### Calculated elastic constant C11, minimum optical phonon frequency and bulk modulus of crystals of four elements

The following table gives elastic constant C11, minimum optical phonon frequency and bulk modulus for 13 crystals of four elements. The values were obtained with GFN1-xTB, as implemented in tblite 0.8.0.

```
crystal      structure  C11 (GPa)  min. optical phonon at Γ (cm⁻¹)  bulk modulus (GPa)
Ga2In3As4P         R3m         88                            11.45                59.6
AlIn6As3P4         R3m         90                            14.35                60.9
Al2In5As3P4        R3m         90                            14.88                61.0
AlGa4InAs6        P3m1         97                            22.43                59.8
Al4As2PN         P-42m        103                            74.46                72.6
GaInAsP3          P3m1        105                            54.12                61.6
Ga2In3AsN6        P3m1        107                            37.28                83.7
AlIn2As2P5         R3m        108                            36.07                48.6
WMoSe2S2         P-6m2        167                            20.20                53.8
W2Mo2TeS7         P3m1        190                            15.57                64.5
AlB5As2P4         P3m1        248                            59.47               128.2
B3SbAs2N2         P3m1        254                            48.69               133.1
B4As2PN          P-42m        352                           207.01               186.4
```

In general, the bulk modulus is higher where the minimum optical phonon frequency is higher. AlIn2As2P5 and AlIn6As3P4 run against this tendency. The minimum optical phonon frequency is 36.07 cm⁻¹ for AlIn2As2P5 and 14.35 cm⁻¹ for AlIn6As3P4, but the bulk modulus of AlIn2As2P5, 48.6 GPa, is lower than that of AlIn6As3P4, 60.9 GPa. Of the crystals in the table, 3 contain boron. Their mean minimum optical phonon frequency is 105.06 cm⁻¹, while the others average 30.08 cm⁻¹. Among these crystals, the minimum optical phonon frequency is highest for B4As2PN, at 207.01 cm⁻¹, and lowest for Ga2In3As4P, at 11.45 cm⁻¹.